Computed change in volume per atom and distance to the site's neighbours of point defects in crystals that contain magnesium

The table covers 8 point defects in crystals that contain magnesium. Their change in volume per atom and distance to the site's neighbours were not measured but calculated, using rSCAN as implemented in VASP 6.6.1.

\begin{tabular}{lrrrr}
\hline
crystal & crystal structure & defect & change in volume (\%) & mean distance to neighbours (Å) \\
\hline
Mg & fcc & Li-doped, cell of 27 atoms & -0.60 & 3.1533 \\
Mg3PbTe2Se2 & R3m & Ag-doped, cell of 32 atoms & 0.03 & 2.9126 \\
Mg3P2 & Ia-3 & As-doped, cell of 40 atoms & 0.55 & 2.6283 \\
MgCd6Te6Se & Cm & 8.33\% In & 1.26 & 2.8586 \\
MgZn3Cd2O6 & P3m1 & Ag-doped, cell of 36 atoms & 1.65 & 2.2391 \\
Mg2ZnCdS4 & I-42m & Sb-doped, +1.2\% biaxial strain in the (001) plane, cell of 32 atoms & 3.32 & 2.7482 \\
Mg3GaInO6 & R3m & P-doped, cell of 33 atoms & 4.63 & 2.4145 \\
MgO & rock salt & 12.5\% Bi & 15.73 & 2.3604 \\
\hline
\end{tabular}

The largest distance to the site's neighbours in the table belonged to Li-doped Mg (3.1533 Å), the smallest to Ag-doped MgZn3Cd2O6 (2.2391 Å). A larger distance to the site's neighbours tended to go with a smaller change in volume per atom in this table. Not every pair followed it. P-doped Mg3GaInO6 had a larger distance to the site's neighbours than Ag-doped MgZn3Cd2O6 (2.4145 Å against 2.2391 Å), but a change in volume per atom of 4.63 %, which was larger than the 1.65 % of Ag-doped MgZn3Cd2O6. The 3 crystals that contain oxygen averaged 2.3380 Å in distance to the site's neighbours, while all other crystals averaged 2.8602 Å.